### Computed density of states near the Fermi level, density and formation energy for a set of crystals that contain carbon

Table 1 gives calculated values of density of states near the Fermi level, density and formation energy for 9 crystals that contain carbon. The calculations used WC and were run in GPAW. The mean atomic mass is not a calculated result. It follows directly from the chemical formula.

```
crystal          DOS within 0.2 eV of the Fermi level (states/eV per atom)  mean atomic mass (u)  density (g/cm³)  formation energy (eV/atom)
Ta2WCN2 (P-6m2)                                                        0.3                    98           15.189                       -0.74
TaNbC2 (P4/mmm)                                                        0.3                    74           11.229                       -0.67
TiTaC (P3m1)                                                           1.0                    80           10.092                       -0.64
HfTaC (P3m1)                                                           0.9                   124           13.962                       -0.63
ZrTaC (P3m1)                                                           1.0                    95           10.498                       -0.61
ZrMoC2 (P4/mmm)                                                        0.4                    53            7.755                       -0.41
TaMoC2 (P4/mmm)                                                        0.5                    75           11.760                       -0.29
SiC (P3m1)                                                             0.3                    20            3.169                       -0.26
GeC (rock salt)                                                        0.4                    42            6.808                        1.15
```

In most cases, a higher formation energy goes with a lower density. One exception concerns TaMoC2 and TiTaC. Of the two, TaMoC2 has the higher formation energy, at -0.29 eV/atom compared with -0.64 eV/atom. Its density of 11.760 g/cm³ is nevertheless higher than the 10.092 g/cm³ found for TiTaC.